Here we give the formation energy and volume per atom for 9 crystals of space group F-43m. These are calculated values, obtained with PBEsol in VASP 6.6.1. The mean atomic mass column needs no calculation, since it is fixed by the formula of each crystal.

```
crystal,mean atomic mass (u),formation energy (eV/atom),volume per atom (Å³)
CuAgPdSn,99.1,-0.162,15.898
Zn2AlPd,66.0,-0.342,14.066
Li2HgSn,83.3,-0.393,18.932
Sc2InPd,77.8,-0.484,18.750
Ta4AlTe4Se4,121.3,-0.599,24.598
CsNaGeBr6,78.7,-1.091,35.320
Mn4NiCuO8,33.6,-1.485,9.630
SrHfTiSnO6,52.9,-2.901,12.747
SrCaHfNbO6,49.5,-3.135,13.171
```

Of all the crystals in the table, CsNaGeBr6 has the largest volume per atom (35.320 Å³) and Mn4NiCuO8 has the smallest volume per atom (9.630 Å³). Where the volume per atom is larger, the mean atomic mass is usually higher too. CsNaGeBr6 goes against the trend when set beside CuAgPdSn. Its volume per atom is larger, 35.320 Å³ against 15.898 Å³, while its mean atomic mass is lower, 78.7 u against 99.1 u. Averaged over the 3 crystals that contain oxygen, the volume per atom is 11.849 Å³. For the remaining crystals the mean is 21.261 Å³.